## Refractive index and Poisson's ratio of crystals that contain tellurium

The refractive index and Poisson's ratio given here for 9 crystals that contain tellurium were obtained by calculation, with PBE as the method and VASP as the code.

```
crystal,structure,long-wavelength refractive index,Poisson's ratio
BeTe,zinc blende,2.7,0.21
Li2Te,antifluorite,2.2,0.21
Li2SnTeO6,R3,2.1,0.22
CaTe,rock salt,2.6,0.24
Rb2TeBr6,Fm-3m,1.9,0.28
Mg3Te2Se,P3m1,2.3,0.34
Mg4TeSe3,P-43m,2.2,0.34
Mg4Te3Se,P3m1,2.3,0.34
Y2Te2Se,P-6m2,2.7,0.36
```

Sorting the table by refractive index does not bring the Poisson's ratio into any recognisable order. For the 4 entries that contain selenium, the Poisson's ratio averages 0.35, compared with 0.23 for all other entries.